Crystals that contain cadmium compared by band gaps

The table lists the band gaps of 8 crystals that contain cadmium, calculated with HSE06@PBE in GPAW 26.7.0. Structure relaxation was done separately, with PBE. Mean atomic masses are taken from the formula and were not calculated.

\begin{tabular}{lrrr}
\hline
crystal & structure & mean atomic mass (u) & band gap (eV) \\
\hline
Cd3TeSe2 & Imm2 & 103.80 & 1.110 \\
Al2CdSe4 & spinel & 68.89 & 2.129 \\
Al2CdS4 & spinel & 42.09 & 3.489 \\
Zn2CdHgSe4 & P-42m & 94.96 & 1.127 \\
Al2CdTe4 & spinel & 96.68 & 1.274 \\
Cd5Te2Se2S & Cm & 100.73 & 1.052 \\
ZnCdSe2 & P-4m2 & 83.93 & 1.546 \\
Cd2SnO4 & spinel & 58.22 & 1.534 \\
\hline
\end{tabular}

Where the mean atomic mass is higher, the band gap is mostly smaller. One exception: Cd3TeSe2 has a higher mean atomic mass than Cd5Te2Se2S (103.80 u against 100.73 u), while its band gap is larger (1.110 eV against 1.052 eV).